# Results: band gap, electron affinity and surface energy of films with (100) faces that contain selenium

For 12 films with (100) faces that contain selenium, the band gap, electron affinity and surface energy were computed with PBEsol using VASP 6.6.1, and the results are collected in the following table.

| crystal | crystal structure | film | band gap (eV) | electron affinity (eV) | surface energy (J/m²) |
|---|---|---|---|---|---|
| Zn6TeSe3S2(100) | C2 | 11.9 Å | 1.6 | 3.85 | 0.46 |
| MnSeO3(100) | Pnma | 12.0 Å | 0.7 | 4.51 | 0.48 |
| Cd5SeS4(100) | Imm2 | 4.2 Å | 2.1 | 3.86 | 0.34 |
| PdSeS(100) | Pca2_1 | 5.8 Å | 0.7 | 4.70 | 0.45 |
| Pb5Se3S2(100) | I4/mmm | 4.3 Å | 1.6 | 3.26 | 0.26 |
| Cd2Hg3Te3Se2(100) | Imm2 | 9.0 Å | 0.7 | 4.36 | 0.21 |
| MgCd4Te3Se2(100) | I-4m2 | 9.0 Å | 1.4 | 3.98 | 0.31 |
| Zn5Te2Se3(100) | Imm2 | 6.2 Å | 1.7 | 3.75 | 0.39 |
| Pb6TeSe2S3(100) | C2/m | 12.8 Å | 0.8 | 3.68 | 0.38 |
| Zn3SeS2(100) | Imm2 | 5.8 Å | 2.2 | 3.70 | 0.51 |
| Hg5TeSe4(100) | I-4m2 | 6.6 Å | 0.5 | 4.57 | 0.22 |
| Hg3SeS2(100) | I-4m2 | 6.3 Å | 0.7 | 4.66 | 0.26 |

The band gaps range from 0.5 eV for Hg5TeSe4(100) to 2.2 eV for Zn3SeS2(100). The band gaps roughly run against the electron affinities, with the smaller band gaps found mostly among the crystals of larger electron affinity.

A counterexample is Cd5SeS4(100), whose electron affinity (3.86 eV) is larger than that of Pb6TeSe2S3(100) (3.68 eV) but whose band gap (2.1 eV) is larger than the value for Pb6TeSe2S3(100) (0.8 eV). The 3 crystals that contain zinc have a mean band gap of 1.8 eV, against 1.0 eV for the rest.